This file holds band gaps for 14 crystals of three elements. The values come from B3LYP calculations run in PySCF. The crystal structures were relaxed with PBEsol before these calculations. Note on mean atomic mass: it is derived from the formula alone.

```
crystal           mean atomic mass (u)  band gap (eV)
SnSb2Te4 (I-4m2)                   125          0.000
SnPb3Se4 (Pm-3m)                   132          0.000
Cd2TeS (P3m1)                       96          1.106
AlGa2Sb3 (P3m1)                     89          1.306
Cd2HgS3 (P3m1)                      87          1.572
AlGa2As3 (P3m1)                     65          1.895
Ba3SnS4 (Pm-3m)                     82          2.091
Ga2InP3 (P3m1)                      58          2.125
Cu3AgO2 (R-3m)                      55          2.234
AlIn3P4 (I-42m)                     62          2.384
Zn2SeS (P3m1)                       60          2.882
AlGa2P3 (P3m1)                      43          2.968
AlGa2N3 (P3m1)                      35          3.977
RbAlH4 (I-4m2)                      19          5.625
```

Going down the group for one element, the band gap falls without a break: AlGa2N3 3.977 eV, AlGa2P3 2.968 eV, AlGa2As3 1.895 eV, AlGa2Sb3 1.306 eV. Sorting by band gap roughly reverses the order by mean atomic mass. Crystals with a larger band gap mostly have a lower mean atomic mass. Compare AlIn3P4 and Ga2InP3. AlIn3P4 has the larger band gap, 2.384 eV against 2.125 eV. But its mean atomic mass is higher, 62 u against 58 u. 3 crystals in the table contain tin. Their mean band gap is 0.697 eV, against 2.552 eV for the rest.